Films with (10-10) faces that contain tungsten: calculated mean nearest-neighbour distance, density of states near the Fermi level and surface energy

For 6 films with (10-10) faces that contain tungsten, the mean nearest-neighbour distance, density of states near the Fermi level and surface energy were calculated with PBE. The program used was the unnamed code. The table below shows the results.

\begin{tabular}{lrrrrr}
\hline
crystal & crystal structure & film & mean nearest-neighbour distance (Å) & DOS within 0.2 eV of the Fermi level (states/eV per atom) & surface energy (J/m²) \\
\hline
Ni3W2Si(10-10) & P6\_3/mmc & 4.1 Å & 2.36 & 1.3 & 2.80 \\
TaW2(10-10) & CdI2 type & 3.9 Å & 2.51 & 1.2 & 3.26 \\
AlW2N(10-10) & P6\_3/mmc & 4.9 Å & 2.24 & 0.8 & 1.84 \\
HfW5N6(10-10) & P-31m & 8.6 Å & 2.11 & 0.5 & 2.27 \\
WC(10-10) & wurtzite & 10.8 Å & 2.00 & 0.4 & 1.69 \\
Al5W(10-10) & P6\_322 & 12.8 Å & 2.69 & 0.4 & 2.02 \\
\hline
\end{tabular}

The table shows a tendency for the density of states near the Fermi level to increase with the surface energy. Some crystals do not fit this tendency. TaW2(10-10) and Ni3W2Si(10-10) do not follow this tendency. TaW2(10-10) has the higher surface energy (3.26 J/m² against 2.80 J/m²), but its density of states near the Fermi level is lower (1.2 states/eV per atom against 1.3 states/eV per atom).